# Computed formation energy, Young's modulus, longitudinal speed of sound and Debye temperature of crystals of four elements

I calculated the formation energy, Young's modulus, longitudinal speed of sound and Debye temperature of 11 crystals of four elements with PBEsol, using the unnamed plane-wave code, and collected the results in the following table.

| crystal | structure | formation energy (eV/atom) | Young's modulus (GPa) | longitudinal speed of sound (km/s) | elastic Debye temperature (K) |
|---|---|---|---|---|---|
| ZrTiVN3 | P3m1 | −1.614 | 434.7 | 9.0 | 795.26 |
| YSc4InN6 | Cm | −1.608 | 322.1 | 8.3 | 709.86 |
| Hf3TaSiGe | Aem2 | −0.695 | 270.7 | 4.9 | 372.31 |
| ScHfTaO6 | P4_2nm | −3.330 | 258.9 | 6.7 | 522.84 |
| ZrHfGe2O8 | C2/m | −2.394 | 211.5 | 6.2 | 523.88 |
| Ca3Ag3AsP2 | P-62c | −0.810 | 113.6 | 5.0 | 353.67 |
| ZnAlAsS | R3m | −0.629 | 94.6 | 5.6 | 368.07 |
| Al3SbAsP | Cm | −0.349 | 94.5 | 5.8 | 370.79 |
| Zn2In2Se3S | P4/mmm | −0.425 | 88.5 | 4.3 | 281.38 |
| InAuPdSb | P3m1 | −0.335 | 81.8 | 3.7 | 203.24 |
| Mg2Zn2TeS3 | P3m1 | −0.893 | 53.5 | 4.8 | 275.19 |

The Debye temperature ranged from 203.24 K for InAuPdSb to 795.26 K for ZrTiVN3. Crystals with a higher longitudinal speed of sound tended to have a higher Debye temperature as well. This did not hold for ZnAlAsS and Hf3TaSiGe. The longitudinal speed of sound of ZnAlAsS was higher, 5.6 km/s against 4.9 km/s, yet its Debye temperature was lower, 368.07 K against 372.31 K. The 3 crystals that contain sulfur had a mean Debye temperature of 308.21 K, while the mean for the remaining crystals was 481.48 K.